This entry records ionisation energy and electron affinity of 9 films with (110) faces that contain tellurium. The values were calculated with PBEsol, using GPAW.

```
crystal         crystal structure                     film  ionisation energy (eV)  electron affinity (eV)
Cs2Te(110)                   Pnma                    9.7 Å                    3.09                   1.446
Ga2GeTe(110)                I-42d                   12.6 Å                    4.59                   4.072
Hg5Te2S3(110)                   –  10 Å, Te at the surface                    4.63                   4.451
Pb5Te2Se3(110)               C2/m                    8.3 Å                    4.70                   3.831
Ge2Sb2Te5(110)                P-1                   10.1 Å                    4.70                   4.464
SrPbTe2(110)                    –   9 Å, Pb at the surface                    5.08                   4.317
Cd3Te2S(110)                    –   14 Å, S at the surface                    5.36                   4.532
AlCuTe2(110)                I-42d                    4.2 Å                    5.47                   3.736
MgCdTe2(110)                I-42d                    9.1 Å                    5.62                   3.641
```

The ionisation energy and the electron affinity did not follow each other in any clear way here. Of the crystals listed, Cd3Te2S(110) had the largest electron affinity, 4.532 eV, and Cs2Te(110) the smallest electron affinity, 1.446 eV.